# Surface energy, electron affinity and mean nearest-neighbour distance across films with (001) faces

For 14 films with (001) faces, the surface energy, electron affinity and mean nearest-neighbour distance were calculated with PBEsol using GPAW, and the results are collected below.

```json
[
  {"crystal": "NaF(001)", "crystal structure": "rock salt", "film": "6.9 Å", "surface energy (J/m²)": 0.29, "electron affinity (eV)": 1.1, "mean nearest-neighbour distance (Å)": 2.31},
  {"crystal": "GeO2(001)", "crystal structure": "rutile", "film": "4.3 Å", "surface energy (J/m²)": 2.48, "electron affinity (eV)": 6.3, "mean nearest-neighbour distance (Å)": 1.80},
  {"crystal": "MgSe(001)", "crystal structure": "rock salt", "film": "10.9 Å", "surface energy (J/m²)": 0.40, "electron affinity (eV)": 3.4, "mean nearest-neighbour distance (Å)": 2.67},
  {"crystal": "BaBr2(001)", "crystal structure": "Pnma", "film": "14.8 Å", "surface energy (J/m²)": 0.23, "electron affinity (eV)": 1.9, "mean nearest-neighbour distance (Å)": 3.20},
  {"crystal": "SrF2(001)", "crystal structure": "Pnma", "film": "7.4 Å", "surface energy (J/m²)": 0.52, "electron affinity (eV)": 1.1, "mean nearest-neighbour distance (Å)": 2.39},
  {"crystal": "PdSeS(001)", "crystal structure": "P2_1/c", "film": "5.8 Å", "surface energy (J/m²)": 0.42, "electron affinity (eV)": 4.7, "mean nearest-neighbour distance (Å)": 2.27},
  {"crystal": "BiS2(001)", "crystal structure": "C2/m", "film": "4.4 Å", "surface energy (J/m²)": 0.16, "electron affinity (eV)": 4.1, "mean nearest-neighbour distance (Å)": 2.39},
  {"crystal": "LiI(001)", "crystal structure": "rock salt", "film": "8.9 Å", "surface energy (J/m²)": 0.13, "electron affinity (eV)": 1.8, "mean nearest-neighbour distance (Å)": 2.89},
  {"crystal": "Ti2C(001)", "crystal structure": "Fd-3m", "film": "4.3 Å", "surface energy (J/m²)": 2.09, "electron affinity (eV)": 3.8, "mean nearest-neighbour distance (Å)": 2.08},
  {"crystal": "LiBr(001)", "crystal structure": "rock salt", "film": "13.8 Å", "surface energy (J/m²)": 0.15, "electron affinity (eV)": 1.7, "mean nearest-neighbour distance (Å)": 2.66},
  {"crystal": "SnO2(001)", "crystal structure": "rutile", "film": "4.8 Å", "surface energy (J/m²)": 2.17, "electron affinity (eV)": 5.7, "mean nearest-neighbour distance (Å)": 1.97},
  {"crystal": "Mg2ZnO3(001)", "crystal structure": "I4/mmm", "film": "12.7 Å", "surface energy (J/m²)": 0.96, "electron affinity (eV)": 2.3, "mean nearest-neighbour distance (Å)": 2.10},
  {"crystal": "BaTiAg2Se4(001)", "crystal structure": "I222", "film": "12.6 Å", "surface energy (J/m²)": 0.27, "electron affinity (eV)": 4.3, "mean nearest-neighbour distance (Å)": 2.55},
  {"crystal": "Al2Ge2O7(001)", "crystal structure": "C2/c", "film": "13.7 Å", "surface energy (J/m²)": 1.21, "electron affinity (eV)": 4.7, "mean nearest-neighbour distance (Å)": 1.76}
]
```

The surface energy ranges from 0.13 J/m² for LiI(001) up to 2.48 J/m² for GeO2(001). The mean nearest-neighbour distance mostly falls as the surface energy rises. It does not hold for MgSe(001) and BiS2(001). Here the crystal with the higher surface energy, MgSe(001) (0.40 J/m² against 0.16 J/m²), is also the one whose mean nearest-neighbour distance is larger (2.67 Å against 2.39 Å).